So we have 9 point defects in crystals that contain nickel. For each, the table shows the density of states near the Fermi level and maximum atomic spin moment, calculated with r2SCAN. The code was the unnamed code. We didn't relax the structures in this step. They'd been relaxed with PBEsol before.

| crystal | crystal structure | defect | DOS within 0.4 eV of the Fermi level (states/eV per atom) | max. spin moment of an atom (μB) |
|---|---|---|---|---|
| Mn2NiAuSb2 | R3m | Mn vacancy (4-fold site), cell of 23 atoms | 0.275 | 4.036 |
| FeNi | P4/mmm | Al-doped, cell of 32 atoms | 0.560 | 2.906 |
| NiCu3Pt | R3m | 4.76% Mn | 0.579 | 3.859 |
| FeCoNi | I4mm | Al-doped, cell of 27 atoms | 0.721 | 2.860 |
| Fe4CoNi2Pd | Amm2 | Fe-on-Pd antisite, cell of 32 atoms | 0.754 | 3.049 |
| CoNiPt2 | Cmmm | Pt vacancy (site 1 of 2), cell of 31 atoms | 0.887 | 2.221 |
| Ni5Pd2Pt | P4/mmm | 12.5% Fe | 1.046 | 3.223 |
| Ni7Pt | C2/m | 14.3% Pd | 1.091 | 0.899 |
| Ni | fcc | Zn-doped, cell of 27 atoms | 1.149 | 0.770 |

For the maximum atomic spin moment, the two ends are the Mn vacancy in Mn2NiAuSb2 at 4.036 μB and Zn-doped Ni at 0.770 μB. The maximum atomic spin moment and the density of states near the Fermi level mostly pull in opposite directions. The crystals with the larger maximum atomic spin moment tend to have the lower density of states near the Fermi level. Here's an exception. The maximum atomic spin moment of Ni5Pd2Pt with 12.5% Fe, 3.223 μB, is larger than the 2.860 μB of Al-doped FeCoNi. Even so, the density of states near the Fermi level of Ni5Pd2Pt with 12.5% Fe is higher: 1.046 states/eV per atom, where Al-doped FeCoNi has 0.721 states/eV per atom.